## Values of band gap and Young's modulus for crystals that contain aluminium

Below are 16 crystals that contain aluminium. Their band gap and Young's modulus come from calculations with rev-vdW-DF2, run in CP2K.

| crystal | band gap (eV) | Young's modulus (GPa) |
|---|---|---|
| AlN (rock salt) | 4.4 | 513.4 |
| GaAlN2 (P-4m2) | 2.7 | 273.1 |
| AlRu (CsCl type) | 0.0 | 271.1 |
| AlIr (CsCl type) | 0.0 | 244.6 |
| LuAl3 (Cu3Au type) | 0.0 | 153.0 |
| LuAl2 (cubic Laves) | 0.0 | 152.7 |
| YAl2InN4 (P-42m) | 1.2 | 145.8 |
| Al2Cu (antifluorite) | 0.0 | 136.5 |
| AlP (wurtzite) | 2.0 | 118.0 |
| Al3AsP2 (I-4m2) | 1.5 | 112.6 |
| Al2In2SbP3 (Amm2) | 0.4 | 83.0 |
| BaAl2 (cubic Laves) | 0.0 | 73.7 |
| AlSb (zinc blende) | 1.2 | 72.4 |
| MgAl (R-3m) | 0.0 | 60.9 |
| AlInTe2 (P-6m2) | 0.6 | 33.3 |
| AlGaIn2Te4 (P3m1) | 0.4 | 32.0 |

For the Young's modulus, the two ends of the range are AlN and AlGaIn2Te4. AlN sits at the top with 513.4 GPa, and AlGaIn2Te4 sits at the bottom with 32.0 GPa. The band gap does not follow the Young's modulus in any obvious way. Neither one rises or falls with the other across the table. It helps to look at a subset. Among the crystals, 3 contain nitrogen. Their mean Young's modulus is 310.8 GPa, against 118.8 GPa for the remaining ones. GaAlN2 has a Young's modulus of 273.1 GPa and AlRu one of 271.1 GPa, so the two are nearly equal in this respect. Their band gap tells a different story: 2.7 eV for GaAlN2, 0.0 eV for AlRu.